The lattice parameter c, volume per atom and density given here for 9 crystals of space group Amm2 that contain fluorine are calculated values, obtained with PBEsol in the unnamed plane-wave code.

| crystal | c (Å) | volume per atom (Å³) | density (g/cm³) |
|---|---|---|---|
| Cs3Ti2CrF12 | 9.64 | 17.7 | 4.042 |
| Cs3VCr2F12 | 9.57 | 17.1 | 4.218 |
| Cs3V2CrF12 | 9.57 | 17.2 | 4.188 |
| Cs3Mn2CrF12 | 9.44 | 17.1 | 4.255 |
| MgHgH3F | 7.13 | 11.9 | 5.740 |
| MgCdH3F | 6.91 | 11.4 | 3.839 |
| MgCuH3F | 6.90 | 9.9 | 3.078 |
| RbAgB2F8 | 6.74 | 15.9 | 3.195 |
| MgZnH3F | 6.52 | 9.8 | 3.139 |

The largest lattice parameter c in the table is found for Cs3Ti2CrF12 (9.64 Å), the smallest for MgZnH3F (6.52 Å). As a rule, crystals whose volume per atom is larger also have a larger lattice parameter c. One departure is seen for RbAgB2F8, whose volume per atom of 15.9 Å³ is larger than the 11.4 Å³ of MgCdH3F, while its lattice parameter c of 6.74 Å is smaller than the 6.91 Å of MgCdH3F. In the series MgZnH3F 6.52 Å, MgCdH3F 6.91 Å, MgHgH3F 7.13 Å, one element is replaced by the next one down its group, and the lattice parameter c rises at each step.